Below are the mean nearest-neighbour distance, formation energy and density of 19 crystals that contain tantalum. Each value was computed with PBEsol in SIESTA 5.4.2.

```
crystal      structure  mean nearest-neighbour distance (Å)  formation energy (eV/atom)  density (g/cm³)
Ta2C         CdI2 type                               2.1784                     -0.6979             15.2
Ta3Si            Pm-3n                               2.6128                     -0.3183             14.5
Ta4MoC5           C2/m                               2.1829                     -0.5817             13.5
Ta3AlCo8          C2/m                               2.4571                     -0.3143             12.1
TaNb3Bi4          Pmm2                               2.8696                      0.3850             11.8
TaNbC             P3m1                               2.1791                     -0.6397             11.5
Ta3CS2            Amm2                               2.2223                     -0.5297             11.3
TaSiGe          P3_212                               2.6157                     -0.4091             10.3
Ta3NbSi4          Pmmm                               2.5805                     -0.3369             10.1
ScTaPb2O6       P4/mmm                               2.1389                     -2.5130              9.2
TaAl2CoNi2        Amm2                               2.4954                     -0.4401              9.0
TaCu3Se4         P-43m                               2.3997                     -0.1666              6.7
Ba3SrTaNbO9       P3m1                               2.1680                     -3.1823              6.6
TaNb2Al7Cu2         Cm                               2.6492                     -0.2212              6.2
Ti2TaAl3        P4/mmm                               2.7918                     -0.3611              6.2
TaNb2Al7Cu          Cm                               2.6716                     -0.2522              6.0
TiTaAl9Mo         Fmm2                               2.6789                     -0.3599              5.1
TaNbO5            Cmmm                               1.9064                     -2.7039              4.5
TaSbSe5           Cmcm                               2.5366                      0.0734              3.6
```

Of the crystals listed, TaNb3Bi4 has the largest mean nearest-neighbour distance, 2.8696 Å, and TaNbO5 has the smallest, 1.9064 Å. With some exceptions, the crystals with higher formation energies are also those with larger mean nearest-neighbour distances. TaCu3Se4 and Ti2TaAl3 run against this tendency. Although the formation energy of TaCu3Se4 is higher, -0.1666 eV/atom as against -0.3611 eV/atom, its mean nearest-neighbour distance (2.3997 Å) is smaller than that of Ti2TaAl3 (2.7918 Å).